# Films with (11-20) faces: surface energy and band gap

Take 11 films with (11-20) faces. Their surface energy and band gap, as listed below, were obtained from PBEsol calculations in the unnamed plane-wave code.

```
crystal            crystal structure    film  surface energy (J/m²)  band gap (eV)
LaLu(11-20)                  WC type  10.6 Å                    1.0            0.0
ScCu2N2Cl(11-20)               P-6m2   4.8 Å                    0.7            0.0
ZrHf(11-20)                  WC type   7.9 Å                    1.9            0.0
Ga3In2As5(11-20)                 R3m   6.2 Å                    0.6            0.3
ZnCdO2(11-20)                   P3m1  16.8 Å                    0.7            0.4
In3AsP2(11-20)                  P3m1   6.3 Å                    0.7            0.5
NaBiS2(11-20)                   R-3m   6.1 Å                    0.7            0.5
MgHgTe2(11-20)                   R3m   6.9 Å                    0.3            1.3
Zn2Cd2SeS3(11-20)                R3m  10.0 Å                    0.4            1.7
Zn2CdHgS4(11-20)                P3m1   7.9 Å                    0.3            1.8
CdHClO(11-20)                 P6_3mc   5.5 Å                    0.4            2.9
```

Now compare the surface energy with the band gap. Crystals whose surface energy is higher mostly have a smaller band gap. This is a tendency, not a strict rule. In3AsP2(11-20) and Ga3In2As5(11-20) break the pattern. The surface energy of In3AsP2(11-20) is higher: 0.7 J/m² against 0.6 J/m². But its band gap is larger: 0.5 eV against 0.3 eV. Now split the table. 4 crystals contain cadmium. Their mean band gap is 1.7 eV. The others average 0.4 eV.